Calculated density and maximum atomic spin moment are given for 10 crystals that contain indium. The calculations used r2SCAN and were run in the unnamed plane-wave code. These calculations do not establish whether all of these crystals can be made. Some exist only on paper.

```
crystal	structure	density (g/cm³)	max. spin moment of an atom (μB)
InMoO4	Cmmm	6.319	0.625
InFeAgPd	F-43m	9.746	3.312
BaCaInRuO6	F-43m	6.101	1.766
MnIn2F4	I4/mmm	4.964	4.219
In2NiO4	spinel	6.622	1.607
InFe6Pb5	Imm2	10.181	2.843
Eu3In2O5F2	I4/mmm	7.209	6.919
In2FeS4	spinel	4.590	3.345
InAgPdRe	F-43m	12.575	2.081
InFe2Pb	Imm2	9.280	2.733
```

The largest maximum atomic spin moment in the table belongs to Eu3In2O5F2 (6.919 μB), the smallest to InMoO4 (0.625 μB). The maximum atomic spin moment and the density show no consistent trend with respect to each other here.